## The formation energy, mean nearest-neighbour distance and density of crystals that contain molybdenum

Below are calculated values for 10 crystals that contain molybdenum. The table gives the formation energy, mean nearest-neighbour distance and density, computed with PBE in VASP 6.6.1. The formula alone gives the mean atomic mass. No calculation was needed for it.

\begin{tabular}{lrrrrr}
\hline
crystal & structure & formation energy (eV/atom) & mean nearest-neighbour distance (Å) & density (g/cm³) & mean atomic mass (u) \\
\hline
InMo6As & Pm-3 & 0.0755 & 2.548 & 9.9 & 95.68 \\
TaNb4W2Mo3 & Amm2 & -0.0647 & 2.754 & 11.9 & 120.81 \\
Mo3N2 & R-3m & -0.0957 & 2.156 & 9.2 & 63.17 \\
CrMoN2 & R-3m & -0.2843 & 2.096 & 7.6 & 43.99 \\
TaWMo2Si8 & I-4m2 & -0.4205 & 2.636 & 7.8 & 65.11 \\
CrMo5N6 & P-3m1 & -0.4240 & 2.146 & 8.7 & 51.32 \\
HfMo3N4 & P4/mmm & -0.4884 & 2.150 & 10.2 & 65.30 \\
HfWMo2N4 & P2/m & -0.6309 & 2.193 & 12.0 & 76.28 \\
Ta2MoN3 & P-6 & -0.8098 & 2.077 & 12.2 & 83.31 \\
Ba2WMoO8 & I-4 & -2.6284 & 1.961 & 5.4 & 56.87 \\
\hline
\end{tabular}

Crystals with a higher density mostly have a higher mean atomic mass as well. Compare HfWMo2N4 with InMo6As. The density is 12.0 g/cm³ for HfWMo2N4 and 9.9 g/cm³ for InMo6As. The mean atomic mass is 76.28 u for HfWMo2N4 and 95.68 u for InMo6As, so it is lower for the crystal with the higher density.

The volume per atom of InMo6As is 15.995 Å³. For HfWMo2N4 it is 10.545 Å³. This larger volume makes InMo6As the less dense crystal, despite its heavier atoms. Likewise, Ta2MoN3 and TaNb4W2Mo3 run against the tendency. For Ta2MoN3, the density is 12.2 g/cm³ and the mean atomic mass is 83.31 u. For TaNb4W2Mo3, the values are 11.9 g/cm³ and 120.81 u. So Ta2MoN3 has the higher density but the lower mean atomic mass. The density of TaNb4W2Mo3 is 11.9 g/cm³, close to the 12.0 g/cm³ of HfWMo2N4. The mean atomic mass, however, is 120.81 u for TaNb4W2Mo3 and 76.28 u for HfWMo2N4. The density is highest for Ta2MoN3 (12.2 g/cm³) and lowest for Ba2WMoO8 (5.4 g/cm³).